Crystals of space group Cm: minimum direct gap, mean nearest-neighbour distance and effective hole mass

For 8 crystals of space group Cm, the table gives the minimum direct gap, mean nearest-neighbour distance and effective hole mass as obtained from r2SCAN calculations carried out with VASP 6.6.1. No calculation enters the mean atomic mass. It follows from the formula of each crystal. Not all of these crystals are necessarily possible to make, and calculations like these do not settle the matter. Some of them exist only on paper.

| crystal | minimum direct gap (eV) | mean nearest-neighbour distance (Å) | mean atomic mass (u) | hole mass (mₑ) |
|---|---|---|---|---|
| Ga3In2As5 | 0.42 | 2.491 | 81.3 | 0.074 |
| AlIn4As4P | 0.63 | 2.547 | 81.7 | 0.115 |
| AlGa2SbAs2 | 1.00 | 2.487 | 73.0 | 0.148 |
| Ga4As3P | 1.17 | 2.410 | 66.8 | 0.176 |
| Al5GaAs6 | 1.94 | 2.456 | 54.5 | 0.242 |
| KZrTiBiO6 | 3.44 | 2.010 | 48.3 | 1.013 |
| ScAl2B5N8 | 3.22 | 1.655 | 16.6 | 2.415 |
| Zr2HfTiO8 | 3.51 | 2.008 | 44.7 | 3.403 |

Of the crystals listed, Zr2HfTiO8 has the largest minimum direct gap, 3.51 eV, and Ga3In2As5 the smallest, 0.42 eV. On the whole, the effective hole mass is larger where the minimum direct gap is larger. An exception is found in KZrTiBiO6 and ScAl2B5N8, where the crystal with the larger minimum direct gap, KZrTiBiO6 (3.44 eV against 3.22 eV), has the smaller effective hole mass, 1.013 mₑ against 2.415 mₑ.